The table below lists the density and band gap of 7 crystals that contain tellurium, as I calculated them with r2SCAN in VASP 6.6.1.

| crystal | structure | density (g/cm³) | band gap (eV) |
|---|---|---|---|
| Hg4Te3Se | I-42m | 7.71 | 0.000 |
| Hg3TeSeS | P3m1 | 7.65 | 0.000 |
| PdPtTe2 | P-6m2 | 10.59 | 0.000 |
| Pd4Sb4TeSe3 | R3 | 7.91 | 0.000 |
| Cd2HgTe3 | Pm | 6.33 | 0.501 |
| SrTe2 | I4/mcm | 5.38 | 0.536 |
| Ge2PbTe3 | Immm | 6.92 | 0.558 |

As a rule, the band gap falls as the density rises in this table, though not in every case. One deviation concerns Ge2PbTe3 and Cd2HgTe3: with 6.92 g/cm³ against 6.33 g/cm³, Ge2PbTe3 has the higher density, yet its band gap, 0.558 eV, is larger than the 0.501 eV of Cd2HgTe3.